Mean nearest-neighbour distance and formation energy of crystals that contain niobium

The table lists mean nearest-neighbour distance and formation energy for 9 crystals that contain niobium. All values were calculated with r2SCAN in the unnamed code.

| crystal | mean nearest-neighbour distance (Å) | formation energy (eV/atom) |
|---|---|---|
| NbCu2 (Immm) | 2.610 | 0.110 |
| TaNbAl2O8 (Cm) | 1.830 | −2.904 |
| TaNb2P3 (P-6m2) | 2.539 | −1.074 |
| Nb7Mo (I4/mmm) | 2.830 | −0.031 |
| TiNbGe (P-62m) | 2.613 | −0.629 |
| Nb3Sn (Pm-3n) | 2.731 | −0.226 |
| Nb3CrN4 (Imm2) | 2.155 | −1.043 |
| TaNb3Ga4O16 (I-42m) | 1.965 | −2.520 |
| NbPtRu2 (P4/mmm) | 2.746 | −0.444 |

Nb7Mo has the largest mean nearest-neighbour distance in the table, at 2.830 Å. TaNbAl2O8 has the smallest, at 1.830 Å. A larger mean nearest-neighbour distance mostly goes with a higher formation energy here. Compare NbPtRu2 (mean nearest-neighbour distance 2.746 Å, formation energy −0.444 eV/atom) with NbCu2 (mean nearest-neighbour distance 2.610 Å, formation energy 0.110 eV/atom). NbPtRu2 has the larger mean nearest-neighbour distance, yet the lower formation energy.